For each of 9 vanadium-doped crystals, the table lists the maximum atomic spin moment, distance to the site's neighbours, change in volume per atom and substitution energy. These are computed values, obtained with PBEsol as implemented in VASP 6.6.1.

| crystal | crystal structure | defect | max. spin moment of an atom (μB) | mean distance to neighbours (Å) | change in volume (%) | substitution energy (eV) |
|---|---|---|---|---|---|---|
| Zr2HfTiO8 | I-4 | V-doped, cell of 48 atoms | 0.9 | 1.82 | −0.009 | 2.54 |
| MoO3 | ReO3 type | V-doped, cell of 32 atoms | 0.0 | 1.87 | −1.068 | 0.99 |
| MgZnW2O8 | P2 | V-doped, cell of 24 atoms | 0.2 | 1.92 | −1.637 | 1.83 |
| SiC | wurtzite | V-doped, cell of 36 atoms | 0.9 | 1.96 | 0.843 | 2.43 |
| AlP | zinc blende | V-doped, cell of 54 atoms | 1.7 | 2.35 | 0.003 | 1.70 |
| CdCu2SnSe4 | I-42m | V-doped, cell of 32 atoms | 1.2 | 2.36 | −2.030 | 0.00 |
| MgCr5Se8 | F-43m | V-doped, cell of 28 atoms | 3.6 | 2.43 | 0.182 | −0.30 |
| ZnCd3Se4 | P-43m | V-doped, cell of 32 atoms | 2.3 | 2.47 | 0.630 | 1.46 |
| RbMnSb | P4/nmm | V-doped, −1.5% biaxial strain in the (001) plane, cell of 24 atoms | 3.7 | 2.71 | −0.148 | 0.51 |

- The highest substitution energy in the table belongs to V-doped Zr2HfTiO8, at 2.54 eV. The lowest belongs to V-doped MgCr5Se8, at −0.30 eV.
- In most cases, the crystals with a larger distance to the site's neighbours are those with a lower substitution energy.
- Compare V-doped SiC with V-doped MoO3. The distance to the site's neighbours of V-doped SiC is larger (1.96 Å against 1.87 Å), while its substitution energy is higher (2.43 eV against 0.99 eV), contrary to the tendency.
- V-doped ZnCd3Se4 and V-doped CdCu2SnSe4 form a further exception. Of the two, V-doped ZnCd3Se4 has the larger distance to the site's neighbours, 2.47 Å versus 2.36 Å for V-doped CdCu2SnSe4. Its substitution energy, however, is higher: 1.46 eV for V-doped ZnCd3Se4 and 0.00 eV for V-doped CdCu2SnSe4.
- The 3 crystals that contain selenium have a mean substitution energy of 0.39 eV. For the others, the mean is 1.67 eV.

The defect energies refer to neutral defects, with atoms exchanged with the pure elements.